Calculated Drude plasma energy and lattice parameter a for a set of crystals of space group I4/mmm that contain silicon

The table lists the Drude plasma energy and lattice parameter a of 18 crystals of space group I4/mmm that contain silicon, calculated at the PBEsol level with Quantum ESPRESSO.

\begin{tabular}{lrr}
\hline
crystal & Drude plasma energy (eV) & a (Å) \\
\hline
Ni2Si & 6.7 & 3.62 \\
LaNi2Si2 & 4.6 & 4.07 \\
MoSi2 & 2.4 & 3.19 \\
LaRu2Si2 & 4.3 & 4.20 \\
ZrFe2Si2 & 4.1 & 3.80 \\
HfCu2Si2 & 3.5 & 3.69 \\
YRh2Si2 & 4.3 & 4.01 \\
LaCu2Si2 & 4.9 & 4.10 \\
HfNi2Si2 & 5.4 & 3.71 \\
LaRh2Si2 & 4.0 & 4.09 \\
YIr2Si2 & 4.5 & 4.04 \\
YPd2Si2 & 5.4 & 4.10 \\
TaSi2 & 5.7 & 3.25 \\
Pt2Si & 7.2 & 3.93 \\
WSi2 & 2.8 & 3.20 \\
NbSi2 & 5.3 & 3.25 \\
HfRu2Si2 & 5.1 & 4.05 \\
HfCo2Si2 & 4.5 & 3.69 \\
\hline
\end{tabular}

A comparison of the Drude plasma energy with the lattice parameter a yields no discernible pattern across this set. The Drude plasma energy ranges from 2.4 eV for MoSi2 to 7.2 eV for Pt2Si. A similar Drude plasma energy does not imply a similar lattice parameter a, as the case of YPd2Si2 (5.4 eV, 4.10 Å) and NbSi2 (5.3 eV, 3.25 Å) shows.